A table of calculated net spin moments per atom for crystals that contain potassium

Using VASP and r2SCAN, we determined the net spin moments per atom of 11 crystals that contain potassium. The table summarizes these results. The crystal structures had been relaxed with PBEsol before these calculations. The column for mean atomic mass followed from the composition alone and did not depend on the calculations.

```
crystal	mean atomic mass (u)	net moment per atom (μB)
KCrP2O7 (C2)	24.09	0.27
KVF3 (cubic perovskite)	29.41	0.60
KCrAs2S7 (C2)	42.31	0.27
KTiSeO (Pmm2)	45.48	0.25
KCrSb2S7 (C2)	50.82	0.27
KMnAs (P4/nmm)	56.32	0.00
KMnFeAs2 (Cmme)	59.95	0.78
KVSe2 (R3m)	62.00	0.50
KGdS2 (R-3m)	65.12	1.75
KCrBr3 (cubic perovskite)	66.16	0.80
KGdTe2 (R-3m)	112.89	1.75
```

The mean atomic mass tended to rise with the net spin moment per atom. The tendency did not hold for KVF3 compared with KMnAs: with a larger net spin moment per atom (0.60 μB against 0.00 μB), KVF3 had a lower mean atomic mass, 29.41 u against 56.32 u.